# Shear modulus and lattice parameter a for a set of crystals of space group I2_12_12_1

Here are calculated values for 9 crystals of space group I2_12_12_1, covering shear modulus and lattice parameter a, obtained with PBEsol using VASP 6.6.1.

<table>
<tr><th>crystal</th><th>shear modulus (GPa)</th><th>a (Å)</th></tr>
<tr><td>SiSn</td><td>37</td><td>5.9640</td></tr>
<tr><td>ZnSiSbAs</td><td>36</td><td>5.7906</td></tr>
<tr><td>CdSiAsP</td><td>36</td><td>5.7203</td></tr>
<tr><td>SiGe</td><td>56</td><td>5.5432</td></tr>
<tr><td>SbNO</td><td>10</td><td>5.4097</td></tr>
<tr><td>Si2GeC</td><td>90</td><td>4.9807</td></tr>
<tr><td>AsNO</td><td>25</td><td>4.8581</td></tr>
<tr><td>CdAsP</td><td>24</td><td>4.5566</td></tr>
<tr><td>PNO</td><td>53</td><td>4.4752</td></tr>
</table>

In this table the lattice parameter a and the shear modulus show no clear relation to each other. Averaged over the 5 entries that contain silicon, the shear modulus is 51 GPa, while the remaining crystals average 28 GPa.